# Calculated mean nearest-neighbour distance and formation energy for crystals of three elements

Table of mean nearest-neighbour distance and formation energy, calculated with PBEsol in GPAW, covering 9 crystals of three elements.

| crystal | mean nearest-neighbour distance (Å) | formation energy (eV/atom) |
|---|---|---|
| InAu2Sn (P4/mmm) | 3.0031 | -0.085 |
| Al2Co3Ni3 (P-6m2) | 2.4741 | -0.290 |
| BaCaF4 (R-3m) | 2.4100 | -3.846 |
| Ni3Sn2S2 (R-3m) | 2.3158 | -0.463 |
| AlCoCu2 (P4mm) | 2.4301 | -0.147 |
| Sc2InN3 (C2/m) | 2.2306 | -1.294 |
| ZnSiN2 (Pna2_1) | 1.8177 | -0.873 |
| Zn5SnS6 (P3m1) | 2.3483 | -0.694 |
| TaNbAl6 (C2/m) | 2.7062 | -0.374 |

The largest mean nearest-neighbour distance in the table is that of InAu2Sn (3.0031 Å), the smallest that of ZnSiN2 (1.8177 Å). There is a general tendency here for a higher formation energy to go with a larger mean nearest-neighbour distance. Ni3Sn2S2 goes against this: its formation energy is higher than that of BaCaF4 (-0.463 eV/atom against -3.846 eV/atom), yet its mean nearest-neighbour distance of 2.3158 Å is smaller than the 2.4100 Å of BaCaF4. AlCoCu2 and TaNbAl6 also go against the trend. AlCoCu2 has the higher formation energy (-0.147 eV/atom against -0.374 eV/atom), yet its mean nearest-neighbour distance is smaller (2.4301 Å against 2.7062 Å).